The table below lists band gap, electronic permittivity and maximum zone-centre phonon frequency without LO shift for 10 crystals of two elements. All values were calculated with PBEsol in Quantum ESPRESSO 7.5.

```
crystal    structure  band gap (eV)  electronic relative permittivity  max. phonon at Γ, no LO shift (cm⁻¹)
B2O3          P3_121          6.402                             2.894                               1454.77
CO2           P3_121          6.135                             3.476                               1174.15
WN2            P-6m2          1.114                            13.659                               1102.14
BaO2            Cmcm          2.522                             3.141                                890.64
ZrO2          P2_1/c          3.593                             5.301                                737.61
BeS        NiAs type          1.414                             9.307                                596.98
CaF2          Pmc2_1          6.312                             2.300                                406.54
SnF2          rutile          2.483                             3.746                                349.30
MgS      zinc blende          3.329                             4.150                                332.58
AgCl       CsCl type          0.445                             6.308                                 77.69
```

The band gap of B2O3 is the largest here, 6.402 eV. The band gap of AgCl is the smallest, 0.445 eV. Crystals with a higher electronic permittivity mostly have a smaller band gap. It is a tendency, not a strict rule. ZrO2 and BaO2 go against this. ZrO2 has the higher electronic permittivity, 5.301 against 3.141. Yet its band gap is larger, 3.593 eV against 2.522 eV. The 4 crystals that contain oxygen have a mean band gap of 4.663 eV. The others average 2.516 eV.